## Results for crystals of three elements: bulk modulus and elastic constant C44

Here I collect 16 crystals of three elements together with their bulk modulus and elastic constant C44. All values come from my own PET-OMat-S calculations in UPET 0.3.1.

| crystal | bulk modulus (GPa) | C44 (GPa) |
|---|---|---|
| KNaSi7 (P3m1) | 34.21 | 20.1 |
| Li2GeN2 (I4/mmm) | 44.17 | 4.4 |
| Zn2TeSe (P-4m2) | 47.53 | 31.2 |
| CdCuS2 (R3m) | 61.95 | 12.1 |
| LaAl2As2 (P-3m1) | 63.12 | 46.1 |
| MgGaNi2 (Heusler) | 123.01 | 82.0 |
| Mn3Ir3Sn2 (P4mm) | 124.28 | 89.4 |
| LaCu3Pt2 (P6/mmm) | 126.05 | 47.8 |
| Al3Ni2Ag (P4/mmm) | 130.78 | 69.0 |
| LiAl2Ir (Heusler) | 135.25 | 107.0 |
| NiAgRh2 (I4/mmm) | 172.88 | 84.4 |
| MnNi6Pd (P4/mmm) | 176.09 | 114.9 |
| ZnAl2O4 (spinel) | 189.69 | 137.9 |
| CrMoC (I-4m2) | 204.68 | 116.6 |
| TiTaRu2 (P4/mmm) | 225.32 | 82.1 |
| Ti4NbN5 (R-3m) | 274.98 | 170.9 |

Of the crystals in the table, Ti4NbN5 has the highest bulk modulus (274.98 GPa) and KNaSi7 the lowest (34.21 GPa). On the whole, crystals with a higher elastic constant C44 also have a higher bulk modulus, though the rule is not strict.

Not every pair fits. For LiAl2Ir and TiTaRu2 the elastic constant C44 is 107.0 GPa and 82.1 GPa, the bulk modulus 135.25 GPa and 225.32 GPa, so LiAl2Ir has the lower bulk modulus in spite of its higher elastic constant C44. MgGaNi2 and LaCu3Pt2 break the tendency too. I get a higher elastic constant C44 for MgGaNi2 (82.0 GPa, compared with 47.8 GPa for LaCu3Pt2), but the bulk modulus of MgGaNi2 is lower, at 123.01 GPa compared with 126.05 GPa. I would single out MgGaNi2 and TiTaRu2: close in elastic constant C44 (82.0 GPa, 82.1 GPa), clearly apart in bulk modulus (123.01 GPa, 225.32 GPa).